## Calculated band gaps of crystals of space group R3 that contain germanium

Below we give the band gaps for 6 crystals of space group R3 that contain germanium, as calculated with RPBE in SIESTA. The geometries stem from an earlier relaxation at the PBE level. We obtain the mean atomic mass from the chemical formula, not from the calculations.

```json
[
  {"crystal": "MgZnSiGeO6", "mean atomic mass (u)": 29, "band gap (eV)": 3.530},
  {"crystal": "Mg2GeSnO6", "mean atomic mass (u)": 34, "band gap (eV)": 3.017},
  {"crystal": "Zn2GeSnO6", "mean atomic mass (u)": 42, "band gap (eV)": 1.760},
  {"crystal": "Co3PtSi3Ge", "mean atomic mass (u)": 66, "band gap (eV)": 0.000},
  {"crystal": "Co8Si3Ge5", "mean atomic mass (u)": 57, "band gap (eV)": 0.000},
  {"crystal": "Cu2GeSnO6", "mean atomic mass (u)": 41, "band gap (eV)": 0.000}
]
```

The band gap and the mean atomic mass run in opposite directions: where the band gap is larger, the mean atomic mass is usually lower. One exception is Zn2GeSnO6: its band gap is larger than that of Cu2GeSnO6 (1.760 eV against 0.000 eV), yet its mean atomic mass is higher (42 u against 41 u).